The table lists volume per atom, density of states near the Fermi level, density and formation energy for 17 crystals of space group P6_3/mmc, calculated with PBEsol in VASP 6.6.1.

```
crystal  volume per atom (Å³)  DOS within 0.2 eV of the Fermi level (states/eV per atom)  density (g/cm³)  formation energy (eV/atom)
Co2Sn                    13.2                                                       1.61             9.90                        0.10
La2Tl                    31.0                                                       1.54             8.61                       -0.33
TaRu3                    14.3                                                       1.27            14.02                       -0.16
Co2Pd                    12.2                                                       1.17            10.16                        0.23
LiTlFe2                  14.9                                                       0.86             9.00                        0.43
TaRuN2                   10.2                                                       0.73            12.65                       -0.42
TiCuN2                    9.4                                                       0.72             6.15                       -0.41
LaRuSi                   20.9                                                       0.71             7.09                       -0.63
RuWN2                     9.9                                                       0.71            13.15                       -0.06
Sc2GaC                   16.8                                                       0.68             4.23                       -0.56
NbN                      10.6                                                       0.58             8.38                       -1.19
Li2MgSb                  21.7                                                       0.45             3.06                       -0.35
GaSe                     24.3                                                       0.39             5.09                       -0.31
AlGeN2                   11.0                                                       0.36             4.80                       -0.30
Ti2InC                   14.7                                                       0.31             6.30                       -0.76
SrCuSb                   25.3                                                       0.19             5.98                       -0.71
CaIn2                    26.2                                                       0.17             5.70                       -0.49
```

Crystals with a higher density of states near the Fermi level mostly have a higher density. The trend does not hold for La2Tl and RuWN2. La2Tl has the higher density of states near the Fermi level, 1.54 states/eV per atom against 0.71 states/eV per atom, but its density is lower, 8.61 g/cm³ against 13.15 g/cm³.